Results for the band gaps of crystals that contain indium

We calculated the band gaps of 9 crystals that contain indium with HSEsol, using VASP, and collected the results in the table below. Prior to these calculations, the structures were relaxed with LDA. The mean atomic mass in the table was obtained directly from the formula and not from the calculations.

| crystal | band gap (eV) | mean atomic mass (u) |
|---|---|---|
| ScInN2 (C2/m) | 2.57 | 46.9 |
| In4Sb3P (P-43m) | 0.54 | 106.9 |
| InCuO2 (P6_3/mmc) | 1.80 | 52.6 |
| Sc2InN3 (P-3m1) | 2.08 | 41.1 |
| ZnIn2Se2S2 (Cmm2) | 1.97 | 73.9 |
| In4As3P (P-43m) | 0.79 | 89.4 |
| ScInN2 (P4/mmm) | 1.71 | 46.9 |
| InSb (zinc blende) | 0.57 | 118.3 |
| In4PN3 (P-43m) | 0.00 | 66.5 |

Crystals with a larger band gap mostly showed a lower mean atomic mass. The comparison of ZnIn2Se2S2 with ScInN2 (P4/mmm) ran counter to this: a band gap of 1.97 eV against 1.71 eV came with a mean atomic mass of 73.9 u against 46.9 u, so the mean atomic mass of ZnIn2Se2S2 was higher. Averaged over the 3 crystals that contain phosphorus, the band gap was 0.44 eV. The remaining crystals averaged 1.78 eV. The extremes of the band gap were 2.57 eV for ScInN2 (C2/m) and 0.00 eV for In4PN3.